**Calculated maximum zone-centre phonon frequency without LO shift and minimum direct gap of crystals that contain selenium**

The following table gives maximum zone-centre phonon frequency without LO shift and minimum direct gap for 16 crystals that contain selenium. Each value is a calculated one. The method is rVV10, and the program is the unnamed code.

| crystal | structure | max. phonon at Γ, no LO shift (cm⁻¹) | minimum direct gap (eV) |
|---|---|---|---|
| GeBi3SbSe7 | P3m1 | 183.77 | 0.158 |
| GeBi2Se4 | R3m | 188.42 | 0.340 |
| GaSe | P6_3/mmc | 287.96 | 0.370 |
| GeSb2Te3Se | R3m | 166.30 | 0.450 |
| HgPbSe2 | P3m1 | 160.92 | 0.450 |
| GeSnTeSe | R3m | 163.08 | 0.494 |
| InSbSe3 | R3m | 191.24 | 0.575 |
| HgSe | P3_221 | 199.06 | 0.652 |
| GaSe | C2/m | 288.22 | 0.711 |
| Ga2Se3 | Pnma | 292.40 | 0.735 |
| W2Mo2Se3S5 | P3m1 | 419.95 | 0.755 |
| ZrSe2 | R-3m | 245.77 | 0.966 |
| Zr3Se2S4 | P-3m1 | 321.41 | 0.978 |
| ZrHfSe2S2 | P3m1 | 307.24 | 1.206 |
| ZrSeS | P3m1 | 295.57 | 1.218 |
| Hf2SeS3 | P3m1 | 313.53 | 1.344 |

The smallest minimum direct gap belongs to GeBi3SbSe7 (0.158 eV). The largest belongs to Hf2SeS3 (1.344 eV). The minimum direct gap tends to follow the maximum zone-centre phonon frequency without LO shift. When the maximum zone-centre phonon frequency without LO shift is higher, the minimum direct gap is mostly larger. W2Mo2Se3S5 and ZrSeS go against this trend. W2Mo2Se3S5 has the higher maximum zone-centre phonon frequency without LO shift of the two, 419.95 cm⁻¹ against 295.57 cm⁻¹. Yet its minimum direct gap is smaller: 0.755 eV against 1.218 eV.